### Crystals of space group Cmcm and their density, volume per atom and band gap

Here we collect the density, volume per atom and band gap of 15 crystals of space group Cmcm. The values come from calculations with r2SCAN, run in VASP 6.6.1.

| crystal | density (g/cm³) | volume per atom (Å³) | band gap (eV) |
|---|---|---|---|
| CsNaCl2 | 3.1 | 30.8 | 5.49 |
| Na2SeO4 | 3.3 | 13.6 | 4.22 |
| KI | 3.3 | 42.1 | 4.21 |
| RbHO | 3.4 | 16.8 | 3.80 |
| MgGeO3 | 5.3 | 9.1 | 3.61 |
| CaTeO4 | 4.2 | 15.3 | 2.95 |
| TlGeI3 | 5.9 | 37.2 | 1.86 |
| InI | 5.3 | 37.9 | 1.52 |
| NaCuO2 | 3.8 | 12.8 | 0.74 |
| MoB | 8.6 | 10.3 | 0.00 |
| SrPb | 6.7 | 36.6 | 0.00 |
| Ge3Pb | 6.5 | 27.2 | 0.00 |
| TiAl | 3.8 | 16.3 | 0.00 |
| ThGa4Co | 8.9 | 17.6 | 0.00 |
| TiB | 4.6 | 10.6 | 0.00 |

The mean band gap is 3.48 eV for the 3 crystals that contain sodium. It is 1.50 eV for the remaining ones. The band gap and the density tend to move in opposite directions. A larger band gap usually goes with a lower density. TlGeI3 and TiAl break the pattern. The band gap is 1.86 eV for TlGeI3 and 0.00 eV for TiAl. The density is 5.9 g/cm³ for TlGeI3 and 3.8 g/cm³ for TiAl, so that of TlGeI3 is higher.